For 11 crystals of three elements, the Debye temperature, bulk modulus, density and mean nearest-neighbour distance were calculated with PBE+D3 in VASP 6.6.1 and are given in the table.

| crystal | structure | elastic Debye temperature (K) | bulk modulus (GPa) | density (g/cm³) | mean nearest-neighbour distance (Å) |
|---|---|---|---|---|---|
| ZnGeN2 | R-3m | 561.5 | 198.7 | 7.1 | 2.088 |
| ZnSiN2 | R-3m | 739.5 | 240.6 | 5.9 | 1.989 |
| LaHS | P4/nmm | 355.5 | 75.6 | 5.4 | 2.627 |
| Cd2TeS | P-4m2 | 168.9 | 47.7 | 5.4 | 2.635 |
| Zn2TeS | P-4m2 | 266.4 | 60.2 | 5.1 | 2.441 |
| CsHgCl3 | cubic perovskite | 175.3 | 33.0 | 4.7 | 2.905 |
| LiAsSe2 | C2/m | 240.7 | 27.7 | 4.7 | 2.501 |
| CsCuCl3 | cubic perovskite | 244.1 | 37.9 | 4.1 | 2.691 |
| CsPbCl3 | cubic perovskite | 173.7 | 26.9 | 4.1 | 3.070 |
| Al3SbAs2 | I-4m2 | 342.5 | 63.4 | 3.9 | 2.518 |
| CsCaCl3 | cubic perovskite | 249.4 | 28.4 | 2.9 | 2.939 |

Of all entries, ZnSiN2 has the highest Debye temperature (739.5 K) and Cd2TeS the lowest Debye temperature (168.9 K). As a tendency, the bulk modulus increases with the Debye temperature. An exception appears when LiAsSe2 is compared with Cd2TeS. With a Debye temperature of 240.7 K against 168.9 K, LiAsSe2 has the higher Debye temperature, while its bulk modulus (27.7 GPa) is lower than that of Cd2TeS (47.7 GPa). The 3 crystals that contain zinc have a mean Debye temperature of 522.5 K. The others have a mean Debye temperature of 243.8 K.